**Calculated maximum gap near the Fermi level and distance to the site's neighbours for zinc-doped crystals**

Calculated maximum gap near the Fermi level and distance to the site's neighbours for 7 zinc-doped crystals are tabulated here. Method: PBEsol, program: Quantum ESPRESSO.

```
crystal,crystal structure,defect,max. gap near the Fermi level (eV),mean distance to neighbours (Å)
CaCd2P2,P-3m1,"Zn-doped, cell of 30 atoms",0.86,2.7660
Sc2CdS4,spinel,"Zn-doped, cell of 28 atoms",0.70,2.3609
CdS,wurtzite,"Zn-doped, cell of 36 atoms",1.08,2.3522
Li2O,antifluorite,"Zn-doped, cell of 24 atoms",3.61,2.1257
AlN,rock salt,"Zn-doped, cell of 32 atoms",4.25,2.1043
BaLiF3,cubic perovskite,"Zn-doped, cell of 40 atoms",6.37,2.0211
GaAlN2,P3m1,"Zn-doped, cell of 32 atoms",2.59,1.9999
```

Crystals with a larger distance to the site's neighbours mostly have a smaller maximum gap near the Fermi level. Not every pair follows this. For Zn-doped AlN the distance to the site's neighbours is 2.1043 Å, for Zn-doped GaAlN2 it is 1.9999 Å, yet the maximum gap near the Fermi level of Zn-doped AlN, at 4.25 eV, is larger than the 2.59 eV of Zn-doped GaAlN2. Zn-doped BaLiF3 (distance to the site's neighbours 2.0211 Å, maximum gap near the Fermi level 6.37 eV) and Zn-doped GaAlN2 (distance to the site's neighbours 1.9999 Å, maximum gap near the Fermi level 2.59 eV) match in distance to the site's neighbours but not in maximum gap near the Fermi level. Zn-doped BaLiF3 has the largest maximum gap near the Fermi level (6.37 eV), Zn-doped Sc2CdS4 the smallest (0.70 eV).